Results for films that contain vanadium: mean nearest-neighbour distance and surface energy

This table collects the mean nearest-neighbour distance and surface energy of 8 films that contain vanadium. Each value was calculated in GPAW 26.7.0 with PBEsol.

```
crystal,crystal structure,film,mean nearest-neighbour distance (Å),surface energy (J/m²)
VNi2(001),Immm,18.8 Å,2.48,3.07
ScVB2(100),Pmn2_1,7.6 Å,2.00,2.73
VAlFeCo(110),F-43m,8.0 Å,2.36,2.58
V2ZnAl(110),P4/mmm,5.5 Å,2.54,2.14
ScVAlAs(100),Pmn2_1,7.5 Å,2.54,1.44
YVAl6(100),I4mm,10.0 Å,2.71,1.41
Cs2LiVS4(100),Fddd,4.4 Å,2.47,0.86
VO2(100),P4_2/mnm,6.8 Å,1.83,0.78
```

The surface energy and the mean nearest-neighbour distance show no clear relation in this table.